### Calculated Grüneisen parameter and mean nearest-neighbour distance for crystals that contain sulfur

Calculations with PET-OMAD-S in UPET 0.3.1 gave the Grüneisen parameter and mean nearest-neighbour distance listed here. The table holds 11 crystals that contain sulfur.

```
crystal      structure  Grüneisen parameter at 300 K  mean nearest-neighbour distance (Å)
CdPb2SeS2        P-3m1                          2.51                                2.859
AgBiS2            R-3m                          2.49                                2.745
Bi2SO2           P-3m1                          2.48                                2.447
Ca4SeS3          Pm-3m                          1.56                                2.846
Li8TeS3          Pm-3m                          1.47                                2.513
CuBS2            I-42d                          1.08                                2.014
BeS        zinc blende                          0.74                                2.096
Zn4TeS3          P-43m                          0.71                                2.378
Zn2SO            P-4m2                          0.69                                2.088
ZrSnS4             I-4                          0.65                                2.407
Al2CdS4            I-4                          0.58                                2.300
```

The largest Grüneisen parameter in the table belongs to CdPb2SeS2. The smallest belongs to Al2CdS4. Mean nearest-neighbour distance and Grüneisen parameter tend to go together. Where the mean nearest-neighbour distance is larger, the Grüneisen parameter is usually larger too.

Compare ZrSnS4 with CuBS2. ZrSnS4 has the larger mean nearest-neighbour distance: 2.407 Å against 2.014 Å. Its Grüneisen parameter is smaller, though: 0.65 against 1.08. The mean nearest-neighbour distance of CdPb2SeS2 is 2.859 Å. For Ca4SeS3, it is 2.846 Å, nearly the same. But the Grüneisen parameter values are 2.51 and 1.56.